### Crystals that contain potassium: minimum optical phonon frequency, formation energy, mean nearest-neighbour distance and maximum zone-centre phonon frequency without LO shift

The following values of minimum optical phonon frequency, formation energy, mean nearest-neighbour distance and maximum zone-centre phonon frequency without LO shift were calculated for 11 crystals that contain potassium with MACE-MPA-0, using MACE 0.3.16.

```
crystal	structure	min. optical phonon at Γ (cm⁻¹)	formation energy (eV/atom)	mean nearest-neighbour distance (Å)	max. phonon at Γ, no LO shift (cm⁻¹)
K2NbAuO4	P-6m2	-159	-1.540	2.1494	800.70
K3SbO4	P-43n	-39	-1.704	2.2229	705.91
KScSn2O6	P4/mmm	-269	-1.962	2.1723	788.58
RbKNb2O6	R3m	133	-2.561	2.0922	845.36
KNaO	half-Heusler	160	-1.137	2.6515	228.78
KYHf2Se6	Amm2	-52	-1.268	2.7269	223.90
KLaSi4	Pmmm	-93	-0.210	2.6738	384.30
KLaTiO4	P4/nmm	54	-3.154	2.1285	855.32
KNa7B4O10	P1	72	-2.201	1.7457	1300.59
KZr2BiO6	I-42m	-135	-2.673	2.2219	734.43
KTaAlBiO6	P4mm	-71	-2.495	2.0810	752.36
```

In most cases, a higher formation energy goes with a larger mean nearest-neighbour distance. The tendency does not hold for KNa7B4O10 and KLaTiO4. The formation energy of KNa7B4O10 is higher, -2.201 eV/atom against -3.154 eV/atom, but its mean nearest-neighbour distance, 1.7457 Å, is smaller than that of KLaTiO4, 2.1285 Å.

Imaginary phonon frequencies appear in the table as negative values. Their presence means that the structure is not stable in this form.